Calculated volume per atom, minimum direct gap and effective electron mass of crystals that contain vanadium

Below are 14 crystals that contain vanadium, each with its volume per atom, minimum direct gap and effective electron mass as calculated with r2SCAN in GPAW.

```
crystal      structure  volume per atom (Å³)  minimum direct gap (eV)  electron mass (mₑ)
Sr2VInO6         Fm-3m                 12.66                     2.04                2.34
Ba2VInO6         Fm-3m                 13.47                     2.05                2.28
TaVO5             Pmm2                 12.99                     1.55                2.22
VCu3SeS3           R3m                 20.17                     1.46                1.75
V2MoO8            Cmm2                 13.16                     1.59                1.02
Na3VSe4          I-43m                 24.73                     0.88                0.85
YVNi2Sn2           R3m                 18.88                     0.84                0.75
YVS4          I4_1/amd                 24.11                     0.94                0.62
LuVS4         I4_1/amd                 23.13                     0.91                0.60
VIn2PO8           Amm2                 12.84                     3.74                0.58
YVSe4         I4_1/amd                 27.78                     0.65                0.56
LuVSe4        I4_1/amd                 26.77                     0.61                0.54
VCoSi     half-Heusler                 13.09                     1.41                0.40
VIrSi     half-Heusler                 15.59                     1.27                0.39
```

Of all entries, VIn2PO8 reaches the largest minimum direct gap (3.74 eV), while LuVSe4 shows the smallest (0.61 eV). A larger volume per atom tends to go with a smaller minimum direct gap in this table. Counter to this tendency, the minimum direct gap of Ba2VInO6 (2.05 eV) is larger than that of TaVO5 (1.55 eV), even though the volume per atom of Ba2VInO6 is larger (13.47 Å³ vs 12.99 Å³).